Calculations with PBE+D3 in Quantum ESPRESSO give the ionisation energy and minimum direct gap shown here. The set holds 8 films that contain indium. Structure relaxation was done separately, with PBEsol.

```
crystal         crystal structure                    film  ionisation energy (eV)  minimum direct gap (eV)
InAs(110)             zinc blende                   8.6 Å                    4.88                     0.86
In2PN(110)                      –   8 Å, N at the surface                    4.81                     0.36
In2AsN(11-20)                P3m1                   7.7 Å                    4.90                     0.49
In2AsP(110)                     –  8 Å, As at the surface                    4.91                     1.15
AlInO3(11-20)                 R3m                   9.7 Å                    5.68                     1.46
InP(110)                        –   8 Å, P at the surface                    5.22                     1.32
GaInSb2(11-20)               P3m1                   8.9 Å                    4.73                     1.13
In2SbP(110)                     –  8 Å, Sb at the surface                    4.21                     0.71
```

In most cases, the ionisation energy is higher when the minimum direct gap is larger. This is a tendency, not a law. GaInSb2(11-20) goes against this. Its minimum direct gap is larger than that of In2AsN(11-20), 1.13 eV against 0.49 eV. Yet its ionisation energy is lower: 4.73 eV against 4.90 eV. The largest minimum direct gap belongs to AlInO3(11-20) (1.46 eV). The smallest minimum direct gap belongs to In2PN(110) (0.36 eV).